**Computed distance to the site's neighbours and change in volume per atom of point defects in crystals that contain manganese**

Collected below are the distance to the site's neighbours and change in volume per atom of 14 point defects in crystals that contain manganese, obtained from CHGNet 0.3.0 calculations carried out with the chgnet package.

| crystal | crystal structure | defect | mean distance to neighbours (Å) | change in volume (%) |
|---|---|---|---|---|
| MnZn5Se6 | Pmm2 | Bi-doped, cell of 24 atoms | 2.7755 | 2.62 |
| MnCrSb2 | P-3m1 | 25% V | 2.7353 | -0.29 |
| V2Mn | CdI2 type | Fe-doped, cell of 27 atoms | 2.6875 | -0.04 |
| Mn2Ni5Pt | P4/mmm | 5% Cu | 2.5478 | 0.45 |
| MnNi3 | Cu3Au type | 8.33% Al | 2.5458 | 1.58 |
| HfMnO3 | R3c | Cu-doped, cell of 40 atoms | 2.5192 | -0.88 |
| Mn2FeCo3Ni6 | Pmm2 | 16.7% Li | 2.5183 | 0.74 |
| MnFe3Ni12 | P4/mmm | 8.33% Co | 2.4999 | -0.23 |
| Mn2AlB2 | Cmmm | 20% Pb | 2.4889 | 5.16 |
| MnFe3 | Cmmm | 25% Co | 2.4414 | 2.36 |
| MnZn2NiTe4 | Pmm2 | 25% P, +2% biaxial strain in the (001) plane | 2.3795 | -10.31 |
| MnP4 | P-1 | 25% Fe | 2.2391 | -0.90 |
| Mn3O4 | I4_1/amd | Cu-doped, cell of 28 atoms | 2.0235 | -1.63 |
| Mn6Ga2CN | P4/mmm | 8.33% Cu | 1.9551 | 1.89 |

No crystal in the table exceeds Mn2AlB2 with 20% Pb in change in volume per atom (5.16 %), and none falls below MnZn2NiTe4 with 25% P (-10.31 %). No clear relation between change in volume per atom and distance to the site's neighbours emerges from this table.